**Summary of maximum atomic spin moment and density of states near the Fermi level in point defects in crystals that contain nickel**

Below are maximum atomic spin moment and density of states near the Fermi level of 6 point defects in crystals that contain nickel, all computed with revPBE using SIESTA. Structures were relaxed beforehand with PBEsol.

```
crystal      crystal structure                                                 defect  max. spin moment of an atom (μB)  DOS within 0.4 eV of the Fermi level (states/eV per atom)
Fe3CoNi4Pd4               Pmm2                                               16.7% Mn                             3.269                                                      0.791
FeNi3                   P4/mmm        25% Ga, +2.4% biaxial strain in the (001) plane                             2.798                                                      0.780
FeCoNi                    I4mm                             Pt-doped, cell of 27 atoms                             2.612                                                      1.004
Cd2Co3Ni3N2               Pmmm                                                  25% O                             1.146                                                      0.823
NiMoSi            half-Heusler                                                 25% Ga                             0.918                                                      1.057
NiPd                      C2/m  Pd vacancy (next to 10 Ni and 2 Pd), cell of 23 atoms                             0.834                                                      1.423
```

With 1.423 states/eV per atom, the Pd vacancy in NiPd tops the table in density of states near the Fermi level. At the bottom is FeNi3 with 25% Ga, with 0.780 states/eV per atom. Crystals whose density of states near the Fermi level is higher tend to have a smaller maximum atomic spin moment. One case against the tendency is Fe3CoNi4Pd4 with 16.7% Mn versus FeNi3 with 25% Ga: density of states near the Fermi level 0.791 states/eV per atom against 0.780 states/eV per atom, but maximum atomic spin moment 3.269 μB against 2.798 μB, so the maximum atomic spin moment of Fe3CoNi4Pd4 with 16.7% Mn is larger. Averaged over the 3 crystals that contain iron, the density of states near the Fermi level is 0.858 states/eV per atom. For the rest it is 1.101 states/eV per atom.